Log entry, crystals of two elements: elastic constant C33, maximum zone-centre phonon frequency without LO shift and elastic constant C44

We ran PBE calculations in GPAW on 8 crystals of two elements and collected their elastic constant C33, maximum zone-centre phonon frequency without LO shift and elastic constant C44 in the table below. No calculation is needed for the mean atomic mass: it follows from the chemical formula.

```
crystal	C33 (GPa)	max. phonon at Γ, no LO shift (cm⁻¹)	mean atomic mass (u)	C44 (GPa)
WSi2 (P6_222)	414.1	406.8	80	136.83
NbCu (P4/mmm)	226.6	227.3	78	102.07
BeTe (wurtzite)	132.5	495.6	68	33.40
Si3Ge7 (R3m)	151.5	453.8	59	46.26
SiGe (P-3m1)	176.0	466.8	50	43.04
CuCl (wurtzite)	76.8	247.0	49	9.43
Si5Sn (I-4m2)	128.0	466.2	43	60.38
CrSi2 (P6_422)	417.9	465.9	36	152.54
```

On the whole, the elastic constant C33 goes up as the elastic constant C44 goes up. Expect some exceptions. For Si5Sn and SiGe the rule breaks down. The elastic constant C44 is 60.38 GPa for Si5Sn and 43.04 GPa for SiGe, while the elastic constant C33 is 128.0 GPa for Si5Sn and 176.0 GPa for SiGe, so the elastic constant C33 of Si5Sn is lower. The highest elastic constant C44 belongs to CrSi2, with 152.54 GPa, and the lowest elastic constant C44 to CuCl, with 9.43 GPa.